**Formation energy and mean nearest-neighbour distance in crystals that contain tin from calculations**

I calculated the formation energy and mean nearest-neighbour distance of 12 crystals that contain tin with HSE06. The program used was VASP. The results are collected in the table. The mean atomic mass column was not calculated. It comes from the formula of each crystal.

```
crystal,formation energy (eV/atom),mean nearest-neighbour distance (Å),mean atomic mass (u)
SnSO (Imma),-0.92,2.2404,56
MgSnAs2 (I-42d),-0.41,2.6145,73
SnSiO4 (R3m),-2.12,1.6970,35
SnS2 (I-42d),-0.36,2.4009,61
CdSnSb2 (I-42d),-0.09,2.8256,119
Au3Sn (Fm-3m),-0.01,2.9205,177
Cu2HgSnSe4 (I-42m),-0.39,2.4904,95
ZnBeGeSnP4 (Ama2),-0.23,2.2916,49
Zn3SnO (Pm-3m),-0.14,2.3293,66
SnO2 (P6_322),-1.34,1.9202,50
ZnSnPbSe3 (P3m1),-0.48,2.6642,105
Ca3SnO (Pm-3m),-1.68,2.6163,51
```

In most cases, a higher mean atomic mass goes with a larger mean nearest-neighbour distance. The trend does not hold for Zn3SnO and Ca3SnO. Zn3SnO has a mean atomic mass of 66 u, while Ca3SnO has 51 u. However, Zn3SnO has a mean nearest-neighbour distance of 2.3293 Å, which is smaller than the 2.6163 Å of Ca3SnO.